**Point defects in crystals that contain palladium: change in volume per atom and distance to the site's neighbours**

The table below lists the change in volume per atom and distance to the site's neighbours of 18 point defects in crystals that contain palladium, all calculated with PET-OMAD-S in UPET 0.3.1.

```
crystal	crystal structure	defect	change in volume (%)	mean distance to neighbours (Å)
Ti2Pd3	Cmcm	8.33% Ag	0.93	2.832
PdPt3Si3Ge	Pm	8.33% As, +1.5% biaxial strain in the (100) plane	0.65	2.666
PdSe2	Pa-3	3.12% Sb	0.46	2.637
Pd6SiGe2	P-6	25% Ga	0.01	2.445
TiPd3	P6_3/mmc	8.33% Au	1.13	2.758
Li2CdPd	Heusler	25% In	0.35	2.688
Al3Pd2	P-3m1	Zn-doped, cell of 30 atoms	-0.06	2.579
Pd3Pt5	P2/m	8.33% In	0.90	2.776
Pd	fcc	1.85% Ta	0.19	2.714
Pd2Pt2Si3Ge	Pm	25% Au	1.55	2.731
PdSb2	Pa-3	12.5% Ge	-2.55	2.620
Au2PdSn3	P-3m1	16.7% Zn	0.48	2.781
PdPtIr2Si4	Pm	25% In	8.21	2.726
NiPdSi	P-62m	16.7% Pt	0.17	2.638
HfPd2	I4/mmm	20% Y, +2.4% biaxial strain in the (001) plane	1.37	2.944
PdP2	Pa-3	25% Ag	2.82	2.477
NaPd3O4	Pm-3n	Pb-doped, cell of 32 atoms	3.08	2.417
AgAuPd2	P2/m	Zn-doped, cell of 32 atoms	-0.21	2.785
```

The largest change in volume per atom in this table is that of PdPtIr2Si4 with 25% In, 8.21 %, while the smallest is that of PdSb2 with 12.5% Ge, -2.55 %. In this table, the change in volume per atom and the distance to the site's neighbours show no clear relation to each other. Splitting the table in two is useful here: the 4 crystals that contain platinum average 2.83 % in change in volume per atom, and the others average 0.58 %.